This table gives calculated work function and density of states near the Fermi level for 13 films with (11-20) faces. The calculations used PBEsol and were run in GPAW. Before these calculations, all structures had been relaxed using r2SCAN.

| crystal | crystal structure | film | work function (eV) | DOS within 0.2 eV of the Fermi level (states/eV per atom) |
|---|---|---|---|---|
| Si3Ge2SnC2(11-20) | P3m1 | 5.4 Å | 4.6 | 0.326 |
| ScTe(11-20) | NiAs type | 14.1 Å | 3.5 | 0.858 |
| Sc2BiP(11-20) | P6_3/mmc | 9.4 Å | 4.1 | 0.654 |
| V6Mo(11-20) | R-3 | 5.6 Å | 4.2 | 1.657 |
| SrAlSi(11-20) | P-6m2 | 10.6 Å | 3.6 | 0.424 |
| HfSe(11-20) | WC type | 8.7 Å | 3.6 | 0.631 |
| SrZrPI(11-20) | R3m | 4.0 Å | 2.8 | 1.132 |
| Ag2O(11-20) | CdI2 type | 6.2 Å | 5.0 | 0.760 |
| Ti6NO2(11-20) | P-31m | 7.7 Å | 3.4 | 1.330 |
| ZrTi2(11-20) | P-6m2 | 11.7 Å | 4.3 | 1.518 |
| V2AsC(11-20) | P6_3/mmc | 7.7 Å | 4.6 | 0.882 |
| Sc4GaPt3(11-20) | R-3m | 11.6 Å | 3.8 | 0.627 |
| GaIn2Te2Se(11-20) | P3m1 | 8.4 Å | 4.5 | 0.253 |

Values of the work function extend from 5.0 eV in the case of Ag2O(11-20) to 2.8 eV in the case of SrZrPI(11-20). The work function and the density of states near the Fermi level of these crystals show no evident connection.